## Computed work function and density of states near the Fermi level in a set of films with (110) faces that contain silicon

The following values of work function and density of states near the Fermi level were obtained by calculation for 8 films with (110) faces that contain silicon. All calculations used rev-vdW-DF2 as implemented in VASP 6.6.1. The structures used were those relaxed previously with PBEsol, a separate method.

| crystal | crystal structure | film | work function (eV) | DOS within 0.2 eV of the Fermi level (states/eV per atom) |
|---|---|---|---|---|
| TiSi(110) | rock salt | 10.7 Å | 4.66 | 0.8 |
| FeSi(110) | – | 14 Å, Fe at the surface | 5.16 | 0.4 |
| Mn2Fe5Si7(110) | – | 14 Å, Mn at the surface | 5.01 | 0.5 |
| Fe5Ru2Si7(110) | – | 14 Å, Ru at the surface | 5.09 | 0.3 |
| WMoSi4(110) | Cmme | 7.8 Å | 5.02 | 0.5 |
| Co2Ir7Ru5Si14(110) | – | 15 Å, Co at the surface | 5.08 | 0.5 |
| CoNiSi4(110) | I4_1/amd | 7.6 Å | 5.17 | 0.4 |
| Ni2Ir7Ru5Si14(110) | – | 15 Å, Ni at the surface | 5.08 | 0.5 |

The data indicate that a lower density of states near the Fermi level is usually found alongside a larger work function. One departure from this concerns CoNiSi4(110) and Fe5Ru2Si7(110). Although the work function of CoNiSi4(110) is larger, at 5.17 eV against 5.09 eV, its density of states near the Fermi level is higher, at 0.4 states/eV per atom against 0.3 states/eV per atom. The work function ranges from 4.66 eV for TiSi(110) to 5.17 eV for CoNiSi4(110).